Lattice parameter a and density of states near the Fermi level for a set of crystals of space group Fmmm that contain copper

For this exercise we computed the lattice parameter a and density of states near the Fermi level of 9 crystals of space group Fmmm that contain copper with PBEsol, using VASP, and collected the results in the following table. The mean atomic mass is included for comparison. It follows from the formula rather than from any calculation.

```
crystal	a (Å)	DOS within 0.2 eV of the Fermi level (states/eV per atom)	mean atomic mass (u)
AlTlCu	5.2859	0.4	98.3
AlCuSn	5.2128	0.4	69.7
AlInCu	5.0767	0.4	68.4
CdCuSi	5.0390	0.3	68.0
AlGaCu	4.8681	0.3	53.4
AlCuRh	4.7726	0.6	64.5
AlCuIr	4.7395	0.4	94.2
AlNiCu	4.6416	0.4	49.7
AlCoCu	4.5960	0.6	49.8
```

As for the lattice parameter a, the two ends of the range are marked by AlTlCu with 5.2859 Å and by AlCoCu with 4.5960 Å. If you plot the lattice parameter a against the mean atomic mass, most points follow a rising trend, so a higher mean atomic mass usually means a larger lattice parameter a.

Contrary to this tendency, AlCuIr has a higher mean atomic mass than CdCuSi (94.2 u against 68.0 u), while its lattice parameter a is smaller (4.7395 Å against 5.0390 Å). Consider the series AlGaCu 4.8681 Å, AlInCu 5.0767 Å, AlTlCu 5.2859 Å, in which a single element is replaced by the next one down its group. The lattice parameter a grows at each step.